Calculated formation energy and density of states near the Fermi level of crystals of space group R-3m that contain tungsten

Calculations with PBEsol in Quantum ESPRESSO 7.5 yielded the formation energy and density of states near the Fermi level of 12 crystals of space group R-3m that contain tungsten, which are listed below. The mean atomic mass was obtained from the formula and not from the calculations.

\begin{tabular}{lrrr}
\hline
crystal & mean atomic mass (u) & formation energy (eV/atom) & DOS within 0.2 eV of the Fermi level (states/eV per atom) \\
\hline
Ti3WC4 & 46.94 & -0.73 & 0.27 \\
ZrTi2WC4 & 52.36 & -0.68 & 0.28 \\
Ti2VMn4W & 68.78 & -0.30 & 0.60 \\
Zr2VMn4W & 79.62 & -0.09 & 0.63 \\
ZrW3C4 & 86.35 & -0.13 & 0.41 \\
ZrTaW2N4 & 86.99 & -0.75 & 0.48 \\
Ta2Nb2WSi5 & 87.20 & -0.03 & 0.63 \\
Hf2VMn4W & 101.44 & -0.15 & 0.62 \\
AlNiW4 & 136.84 & 0.83 & 0.51 \\
TiW4 & 156.65 & -0.11 & 0.44 \\
NiIrW4 & 164.38 & 0.76 & 0.93 \\
ReW4 & 184.31 & 0.04 & 0.66 \\
\hline
\end{tabular}

For most of the crystals, a higher mean atomic mass goes together with a higher formation energy. Not all crystals follow this pattern. The mean atomic mass is higher for ZrTaW2N4 (86.99 u) than for Ti2VMn4W (68.78 u), whereas the formation energy of ZrTaW2N4 (−0.75 eV/atom) is lower than that of Ti2VMn4W (−0.30 eV/atom). The mean formation energy is −0.51 eV/atom for the 3 crystals that contain carbon and 0.02 eV/atom for the rest of the set. Replacing one element by the next member of its group does not shift the formation energy in a single direction: Ti2VMn4W −0.30 eV/atom, Zr2VMn4W −0.09 eV/atom, Hf2VMn4W −0.15 eV/atom.